## Results for crystals that contain germanium, formation energy, mean nearest-neighbour distance and minimum direct gap

The table below lists the formation energy, mean nearest-neighbour distance and minimum direct gap of 8 crystals that contain germanium, all calculated with PBE in VASP.

| crystal | structure | formation energy (eV/atom) | mean nearest-neighbour distance (Å) | minimum direct gap (eV) |
|---|---|---|---|---|
| MgGe2O5 | Cmcm | -1.881 | 1.886 | 2.4 |
| SiGeSn2O8 | P2/m | -1.784 | 1.901 | 1.2 |
| ZrGe2O6 | Immm | -1.712 | 1.961 | 0.9 |
| ZnCdGeO4 | Pmma | -1.355 | 1.977 | 0.7 |
| SiGeS4 | P2_1 | -0.379 | 2.163 | 1.9 |
| GePb3Te4 | P4/mmm | -0.291 | 3.151 | 0.6 |
| Si7Ge4Sn3 | Cm | 0.089 | 2.449 | 0.4 |
| TiGeC2 | P6_3mc | 0.161 | 2.011 | 1.4 |

The formation energy is highest for TiGeC2, at 0.161 eV/atom, and lowest for MgGe2O5, at -1.881 eV/atom. As a rough rule in this table, the mean nearest-neighbour distance is larger for crystals whose formation energy is higher, although not every pair follows it.

One pair that goes against the trend is TiGeC2 and GePb3Te4. The formation energy is 0.161 eV/atom for TiGeC2 and -0.291 eV/atom for GePb3Te4, while the mean nearest-neighbour distance is 2.011 Å and 3.151 Å, so the mean nearest-neighbour distance of TiGeC2 is smaller despite its higher formation energy. Averaged over the 4 entries that contain oxygen, the formation energy is -1.683 eV/atom, while the remaining crystals average -0.105 eV/atom.